# Calculated surface energy and mean nearest-neighbour distance: films with (11-20) faces

In MACE 0.3.16, we ran MACE-MPA-0 calculations on 18 films with (11-20) faces. The table holds the resulting surface energy and mean nearest-neighbour distance.

```
crystal           crystal structure    film  surface energy (J/m²)  mean nearest-neighbour distance (Å)
TiSiC2(11-20)                   R3m   6.4 Å                  1.899                               1.8631
ZnGeO3(11-20)                   R-3   5.0 Å                  0.950                               1.8789
Na2LiSbO4(11-20)              P-6m2   9.0 Å                  0.311                               2.0068
AlGaAsN(11-20)                 P3m1   9.0 Å                  0.230                               2.0285
TaNbC2(11-20)                 P-6m2  11.0 Å                  2.271                               2.0651
InBP2(11-20)                    R3m   7.2 Å                  0.054                               2.0862
CuCl(11-20)                wurtzite   5.7 Å                 -0.061                               2.2514
Cr2WP3(11-20)                 P-6m2   4.7 Å                  2.068                               2.3216
NiRuSi4(11-20)                 R-3m   3.9 Å                  1.278                               2.3401
NiCu(11-20)                    R-3m   8.7 Å                  2.086                               2.4476
CoRh(11-20)                 WC type   5.3 Å                  2.303                               2.4664
TaP(11-20)                  WC type  16.4 Å                  2.012                               2.5093
TaNbAsP(11-20)                 P3m1   8.4 Å                  1.854                               2.5264
MgCdSe2(11-20)                 R-3m   7.9 Å                  0.410                               2.6421
HfAs(11-20)                P6_3/mmc   3.8 Å                  1.040                               2.6495
Al3In2Sb5(11-20)                R3m   9.0 Å                  0.439                               2.7053
ZnSnSb2(11-20)                  R3m   6.7 Å                  0.343                               2.7074
TaWMo(11-20)                   P3m1  11.3 Å                  3.011                               2.7277
```

For these crystals, knowing the mean nearest-neighbour distance tells you little about the surface energy. Compare ZnSnSb2(11-20) and TaWMo(11-20). Their mean nearest-neighbour distance is almost equal, at 2.7074 Å and 2.7277 Å, while the surface energy is 0.343 J/m² for ZnSnSb2(11-20) and 3.011 J/m² for TaWMo(11-20). The largest mean nearest-neighbour distance in the table belongs to TaWMo(11-20) and the smallest mean nearest-neighbour distance to TiSiC2(11-20).